The table below lists the electron affinity and band gap of 8 films that contain oxygen, all calculated with HSE06 in VASP. Keep in mind that the geometries were taken from a PBE relaxation done beforehand.

```
crystal        crystal structure    film  electron affinity (eV)  band gap (eV)
SnO2(100)                   Pbcn   4.8 Å                   6.381          2.647
MgZnO2(11-20)               P3m1   4.9 Å                   3.041          3.756
SiO2(100)               P4_12_12  12.7 Å                   4.510          3.842
TiO2(010)                   Pbca   4.6 Å                   4.257          4.924
LaCuSeO(100)              P4/nmm   8.1 Å                   1.910          2.385
CdO(110)             zinc blende  10.9 Å                   5.098          1.502
Mg2ZnO3(001)                Immm   9.1 Å                   2.693          2.756
La2TeO2(101)              I4/mmm   7.9 Å                   1.092          2.092
```

The band gap ranges from 1.502 eV for CdO(110) up to 4.924 eV for TiO2(010). Do not look for a trend between the band gap and the electron affinity here, because the table does not show one.